Calculations with PBE in VASP were carried out for 11 crystals that contain strontium. The table lists the resulting volume per atom and density. The mean atomic mass column was taken from the formula, not from the calculations.

```
crystal                    volume per atom (Å³)  mean atomic mass (u)  density (g/cm³)
SrCaScRuO6 (R3)                            12.7                  37.0            4.845
Sr2ZrTiO6 (P4/mbm)                         13.2                  41.0            5.168
SrCaSn2O6 (Fm-3m)                          13.7                  46.1            5.598
Ba3SrSc2Nb2O12 (P4mm)                      14.2                  48.4            5.645
Sr3ZrRuO7 (I4mm)                           14.4                  47.3            5.448
Ba2SrZr2SnO9 (P3m1)                        14.8                  53.8            6.049
Sr2TaBiO6 (P4/mmm)                         15.7                  66.1            7.011
CsSrF3 (cubic perovskite)                  22.6                  55.5            4.087
SrCaCu2Sb2 (P-3m1)                         25.1                  83.1            5.484
Sr5Ge3H (I4/mcm)                           29.2                  73.0            4.147
Sr2Zr2TeSe5 (Amm2)                         30.2                  88.0            4.841
```

As a rule, where the volume per atom was larger, the mean atomic mass was higher too. Sr3ZrRuO7 and Ba3SrSc2Nb2O12 went against this trend. Sr3ZrRuO7 had the larger volume per atom of the two (14.4 Å³ against 14.2 Å³), yet its mean atomic mass was lower: 47.3 u against 48.4 u.